Results for crystals that contain manganese: net spin moment per atom, degree of spin polarisation near the Fermi level and density of states near the Fermi level

Below are 14 crystals that contain manganese with their net spin moment per atom, degree of spin polarisation near the Fermi level and density of states near the Fermi level, as calculated in VASP 6.6.1 with PW91. These calculations start from structures that had already been relaxed with PBE. The mean atomic mass is simply derived from the formula, so it does not depend on the calculations. A word of caution: some of these crystals exist only on paper, and calculations of this kind can't tell us which ones can be made.

```
crystal,net moment per atom (μB),degree of spin polarisation (%),DOS within 0.2 eV of the Fermi level (states/eV per atom),mean atomic mass (u)
MnNi2Pt (Pmm2),1.19,4.93,1.0,92
TiMnCo2 (Heusler),1.23,53.23,0.5,55
MnRuO3 (R3c),0.60,92.24,0.4,41
MnFeNi6 (P4/mmm),1.23,34.96,0.8,58
MnCrB8 (C2/m),0.06,29.88,0.2,19
MnFePd6 (Fm-3m),1.12,25.39,0.9,94
TaMnP2 (P-3m1),0.48,12.50,0.6,74
MnNi3Pt3Ru (P4mm),0.83,14.15,1.4,115
VMnP2 (P-3m1),0.38,0.77,0.8,42
MnCoNi3Pt3 (P4mm),1.03,52.72,1.2,109
MnFeNi3Pt3 (P4mm),1.17,33.47,0.8,109
V3Mn3Ga2N2 (P-4m2),0.36,0.78,0.9,49
NbMnP2 (P-3m1),0.46,10.00,0.6,52
Sc2MnSiN4 (P-6m2),0.53,43.32,0.3,29
```

On the whole, the density of states near the Fermi level and the mean atomic mass go up together: a higher density of states near the Fermi level tends to come with a higher mean atomic mass. V3Mn3Ga2N2 and TaMnP2 do not follow this. The density of states near the Fermi level of V3Mn3Ga2N2 is higher (0.9 states/eV per atom versus 0.6 states/eV per atom), but its mean atomic mass of 49 u is lower than the 74 u of TaMnP2. The mean density of states near the Fermi level is 1.1 states/eV per atom for the 4 crystals that contain platinum and 0.6 states/eV per atom for all other crystals in the table. The highest density of states near the Fermi level in the table belongs to MnNi3Pt3Ru (1.4 states/eV per atom), the lowest density of states near the Fermi level to MnCrB8 (0.2 states/eV per atom).